Calculated lattice parameter a and band gap of crystals of space group I-42m that contain oxygen

This table covers 14 crystals of space group I-42m that contain oxygen. For each one it gives the lattice parameter a and band gap. We calculated these with PBEsol, using CP2K 2026.2. Measured band gaps are usually larger than those calculated with PBEsol.

| crystal | a (Å) | band gap (eV) |
|---|---|---|
| Rb2KTaO8 | 7.04 | 3.006 |
| Rb2KNbO8 | 7.04 | 2.758 |
| Rb2KVO8 | 6.94 | 1.094 |
| K3TaO8 | 6.80 | 3.020 |
| BaSrZr2O6 | 5.86 | 3.426 |
| NaLaZr2O6 | 5.68 | 3.651 |
| SrCaTi2O6 | 5.42 | 2.195 |
| NaLaTi2O6 | 5.42 | 2.013 |
| HfSn3O8 | 5.09 | 1.470 |
| Hf3SnO8 | 5.05 | 3.568 |
| ZrHf3O8 | 5.04 | 4.460 |
| Zr3TiO8 | 5.03 | 3.373 |
| Hf3TiO8 | 4.98 | 3.384 |
| HfTi3O8 | 4.84 | 2.485 |

We see no clear link between the lattice parameter a and the band gap here. Taking only the 4 crystals that contain potassium, the mean lattice parameter a is 6.96 Å. Taking all the others, it is 5.24 Å. For lattice parameter a, HfSn3O8 and ZrHf3O8 are almost equal (5.09 Å and 5.04 Å). For band gap, they are clearly apart (1.470 eV and 4.460 eV).